### Bulk modulus and estimated Vickers hardness computed for crystals of space group Cm

This table holds bulk modulus and estimated Vickers hardness for 7 crystals of space group Cm, each obtained from PET-OMat-S calculations run in UPET.

\begin{tabular}{lrr}
\hline
crystal & bulk modulus (GPa) & estimated Vickers hardness (GPa) \\
\hline
GaB4P5 & 128 & 16.36 \\
AlB3As2P2 & 114 & 12.26 \\
Al4AsP3 & 78 & 6.72 \\
Al5InP6 & 78 & 6.58 \\
AlInBAs3 & 71 & 6.31 \\
AlGaSbAs & 54 & 4.85 \\
AlGa3InSb4As & 45 & 3.97 \\
\hline
\end{tabular}

As a rule, the entries with higher estimated Vickers hardnesses also show higher bulk moduli. The 4 crystals that contain phosphorus have a mean bulk modulus of 100 GPa, the others one of 57 GPa.